### Calculated work function, surface energy and density of states near the Fermi level of films with (110) faces

Listed: 9 films with (110) faces, with their work function, surface energy and density of states near the Fermi level from PBE calculations in Quantum ESPRESSO 7.5.

| crystal | crystal structure | film | work function (eV) | surface energy (J/m²) | DOS within 0.2 eV of the Fermi level (states/eV per atom) |
|---|---|---|---|---|---|
| InNi2Sn(110) | Heusler | 6.7 Å | 4.4 | 0.61 | 0.59 |
| In2TeSe(110) | P4/mmm | 6.1 Å | 4.5 | 0.09 | 0.39 |
| SrAg2(110) | Imma | 8.2 Å | 3.2 | 0.69 | 0.49 |
| LiAg(110) | CsCl type | 6.7 Å | 3.6 | 0.62 | 0.30 |
| WMo3(110) | Cmme | 3.9 Å | 4.1 | 3.03 | 1.21 |
| PdSe2(110) | Pa-3 | 4.4 Å | 4.9 | 0.51 | 0.61 |
| TiMoSi4(110) | F222 | 6.1 Å | 4.2 | 2.31 | 0.62 |
| TiC(110) | rock salt | 6.1 Å | 3.7 | 3.50 | 0.23 |
| GaInSe2(110) | P4/mmm | 8.6 Å | 4.6 | 0.19 | 0.41 |

In most cases, the crystal with the higher surface energy has the smaller work function. WMo3(110) and SrAg2(110) go against this. WMo3(110) has the higher surface energy (3.03 J/m² against 0.69 J/m²), yet its work function is larger: 4.1 eV against 3.2 eV.